## Computed maximum gap near the Fermi level, change in volume per atom and distance to the site's neighbours across point defects in crystals that contain aluminium

The table below lists maximum gap near the Fermi level, change in volume per atom and distance to the site's neighbours for 9 point defects in crystals that contain aluminium, all calculated at the r2SCAN+D3(BJ) level with the unnamed code.

<table>
<tr><th>crystal</th><th>crystal structure</th><th>defect</th><th>max. gap near the Fermi level (eV)</th><th>change in volume (%)</th><th>mean distance to neighbours (Å)</th></tr>
<tr><td>Al5As2P3</td><td>I-4m2</td><td>Si-doped, cell of 50 atoms</td><td>1.77</td><td>-0.6</td><td>2.36</td></tr>
<tr><td>AlIn5As6</td><td>Cm</td><td>P-doped, cell of 36 atoms</td><td>0.53</td><td>-0.6</td><td>2.51</td></tr>
<tr><td>Al6C3N2</td><td>R-3m</td><td>Zn-doped, cell of 44 atoms</td><td>0.48</td><td>0.5</td><td>2.08</td></tr>
<tr><td>ScAlGa2In2N6</td><td>Cm</td><td>O-doped, cell of 36 atoms</td><td>1.56</td><td>0.6</td><td>2.14</td></tr>
<tr><td>AlGaO3</td><td>R-3</td><td>7.14% Zn</td><td>4.52</td><td>0.7</td><td>2.02</td></tr>
<tr><td>GaAlP2</td><td>P-4m2</td><td>Cd-doped, cell of 32 atoms</td><td>1.81</td><td>1.2</td><td>2.50</td></tr>
<tr><td>ScZn3AlO6</td><td>R3m</td><td>In-doped, cell of 44 atoms</td><td>2.15</td><td>1.9</td><td>2.09</td></tr>
<tr><td>AlInO3</td><td>P6_3/mmc</td><td>Mg-doped, cell of 30 atoms</td><td>2.98</td><td>1.9</td><td>2.03</td></tr>
<tr><td>ZnAl2O4</td><td>spinel</td><td>25% Se</td><td>2.26</td><td>3.9</td><td>2.14</td></tr>
</table>

With some exceptions, the crystals whose maximum gap near the Fermi level is larger also show a larger change in volume per atom. For AlGaO3 with 7.14% Zn and In-doped ScZn3AlO6, things go the other way: AlGaO3 with 7.14% Zn leads in maximum gap near the Fermi level with 4.52 eV against 2.15 eV, but its change in volume per atom is smaller, at 0.7 % compared with 1.9 %.